The table covers 7 crystals of four elements. Their band gaps were not measured but calculated, using GAM as implemented in VASP. The crystal structures had been relaxed with HSE06+D3 before these calculations. The mean atomic mass was worked out from the formula and was not part of the computed results.

```
crystal            mean atomic mass (u)  band gap (eV)
Bi6Te3Se4S2 (Cm)                    134           1.09
Bi6Te3Se2S4 (Cm)                    128           1.28
Bi6Te3SeS5 (Cm)                     125           1.37
RuC3Br2O3 (C2/m)                     38           2.21
SnH9C3Cl (P2_1/m)                    14           4.62
GeH9C3Cl (P2_1/m)                    11           5.30
SiH9C3Cl (P2_1/m)                     8           5.69
```

At the two ends of the range of band gap stood SiH9C3Cl with 5.69 eV and Bi6Te3Se4S2 with 1.09 eV. Without exception, the crystal placed first by band gap was placed last by mean atomic mass, and so on through the table. Of the crystals in the table, 3 contain chlorine. Their mean band gap was 5.20 eV, against 1.49 eV for the others.